Crystals with the cubic perovskite structure, calculated mean nearest-neighbour distance, formation energy and density

The table lists the mean nearest-neighbour distance, formation energy and density of 8 crystals with the cubic perovskite structure, calculated with HSE06 in VASP 6.6.1. No calculation lies behind the mean atomic mass. The formula fixes it.

```
crystal	mean atomic mass (u)	mean nearest-neighbour distance (Å)	formation energy (eV/atom)	density (g/cm³)
NaNbO3	32.78	2.1277	-2.62	4.48
SrGeO3	41.65	2.0581	-2.31	6.30
BaTiO3	46.64	2.1542	-3.27	6.15
LaGaO3	51.33	2.0971	-2.80	7.33
BaTiS3	56.28	2.5958	-1.77	4.24
SiPbO3	56.66	2.0040	-1.83	9.28
PbGeO3	65.57	2.0757	-1.35	9.66
BaTiSe3	84.42	2.7227	-1.59	5.51
```

The largest mean nearest-neighbour distance in the table belongs to BaTiSe3 (2.7227 Å), the smallest to SiPbO3 (2.0040 Å). Where the mean nearest-neighbour distance is larger, the density is mostly lower. BaTiO3 and NaNbO3 do not fit. The mean nearest-neighbour distance is larger for BaTiO3 (2.1542 Å against 2.1277 Å), while the density of BaTiO3 is higher (6.15 g/cm³ against 4.48 g/cm³). Down the group, mean nearest-neighbour distance rises at each step: BaTiO3 2.1542 Å, BaTiS3 2.5958 Å, BaTiSe3 2.7227 Å.